## Films that contain iridium: density of states near the Fermi level and work function

Here you will find 6 films that contain iridium with their density of states near the Fermi level and work function, each value calculated using optB86b-vdW as implemented in VASP. Structures were relaxed with r2SCAN first, and the properties were then calculated on those fixed structures with a different method.

| crystal | crystal structure | film | DOS within 0.2 eV of the Fermi level (states/eV per atom) | work function (eV) |
|---|---|---|---|---|
| Ta2NbIr(110) | Heusler | 9.0 Å | 0.79 | 4.78 |
| Al4CoIr2(0001) | R-3m | 19.9 Å | 0.51 | 4.57 |
| CoIrSiGe(001) | P2_1 | 14.1 Å | 0.65 | 4.89 |
| Al5Co2NiIr2(110) | P2/m | 10.6 Å | 0.55 | 4.59 |
| PtIrSiGe(010) | Pmn2_1 | 11.0 Å | 0.56 | 4.94 |
| LiGa2Ir(110) | Heusler | 8.5 Å | 0.40 | 4.43 |

The largest work function in the table belongs to PtIrSiGe(010), at 4.94 eV. At the other end, LiGa2Ir(110) has the smallest work function, at 4.43 eV. The density of states near the Fermi level mostly follows the work function. Crystals whose work function is larger generally show a higher density of states near the Fermi level. The trend does not hold for PtIrSiGe(010) compared with Ta2NbIr(110). Although PtIrSiGe(010) has the larger work function, 4.94 eV against 4.78 eV, its density of states near the Fermi level of 0.56 states/eV per atom is lower than the 0.79 states/eV per atom of Ta2NbIr(110).